Crystals of space group R-3m: calculated elastic constant C33, Debye temperature, formation energy and shear modulus

The table lists the elastic constant C33, Debye temperature, formation energy and shear modulus of 13 crystals of space group R-3m, as calculated at the MACE-MPA-0+D3(BJ) level with MACE 0.3.16.

| crystal | C33 (GPa) | elastic Debye temperature (K) | formation energy (eV/atom) | shear modulus (GPa) |
|---|---|---|---|---|
| Sc4AlN5 | 479 | 918.1 | −1.9448 | 162.94 |
| Sc4GaN5 | 448 | 813.3 | −1.7367 | 146.07 |
| Zn2AlGa3O8 | 313 | 567.2 | −2.2013 | 78.17 |
| Y2AlGa2N5 | 442 | 551.8 | −0.9571 | 84.68 |
| Zr4BiSb3O14 | 262 | 469.2 | −2.4734 | 72.61 |
| CaZn3O4 | 263 | 466.4 | −1.8718 | 54.73 |
| LiInO2 | 154 | 444.7 | −1.9409 | 51.65 |
| Hf5SiN8 | 344 | 432.9 | −1.5633 | 89.84 |
| LiInS2 | 96 | 395.1 | −1.0373 | 42.12 |
| KSbS2 | 58 | 273.1 | −0.8238 | 21.38 |
| RbKSn2O3 | 34 | 239.8 | −1.6215 | 18.14 |
| Sn2TeS3 | 97 | 231.8 | −0.4198 | 21.30 |
| NaTlSe2 | 54 | 181.8 | −0.5755 | 16.36 |

Among the crystals listed, the formation energy is highest for Sn2TeS3, at −0.4198 eV/atom, and lowest for Zr4BiSb3O14, at −2.4734 eV/atom. A tendency is observed for the Debye temperature to be lower where the formation energy is higher. Sc4GaN5 goes against this: its formation energy is higher than that of Zr4BiSb3O14 (−1.7367 eV/atom against −2.4734 eV/atom), yet its Debye temperature is higher (813.3 K against 469.2 K). The formation energy of Sc4AlN5, −1.9448 eV/atom, is close to that of LiInO2, −1.9409 eV/atom. The Debye temperature, however, is 918.1 K for Sc4AlN5 and 444.7 K for LiInO2. Averaged over the 3 crystals that contain sulfur, the formation energy is −0.7603 eV/atom. For the remaining crystals, the average is −1.6886 eV/atom.